# Volume per atom and formation energy for a set of crystals of three elements

The data cover 10 crystals of three elements. For each one the table gives the volume per atom and formation energy. We calculated them with r2SCAN, using GPAW 26.7.0.

```
crystal   structure  volume per atom (Å³)  formation energy (eV/atom)
ScAsO4     I4_1/amd                 11.63                      -2.440
Ga3InSb4       P3m1                 30.20                      -0.217
TaNbP2         Imm2                 15.88                      -1.071
AlCu2Ir         R3m                 12.83                      -0.254
Zn3SnTe4     P4/mmm                 25.59                      -0.208
WSiSn            Cm                 16.54                       0.227
YGa5N6         P3m1                 12.63                      -0.694
Ga5Sb4As         Cm                 27.46                      -0.275
HfGeO4        P-4m2                 10.51                      -2.509
Cu2GeTe3       Imm2                 26.74                      -0.133
```

In most cases, the formation energy is higher where the volume per atom is larger. This is a tendency, not a rule. The trend does not hold for Ga3InSb4 and WSiSn. Volume per atom: 30.20 Å³ for Ga3InSb4, 16.54 Å³ for WSiSn. Formation energy: -0.217 eV/atom for Ga3InSb4, 0.227 eV/atom for WSiSn. So Ga3InSb4 has the larger volume per atom, but its formation energy is lower. The largest volume per atom belongs to Ga3InSb4 (30.20 Å³). The smallest volume per atom belongs to HfGeO4 (10.51 Å³).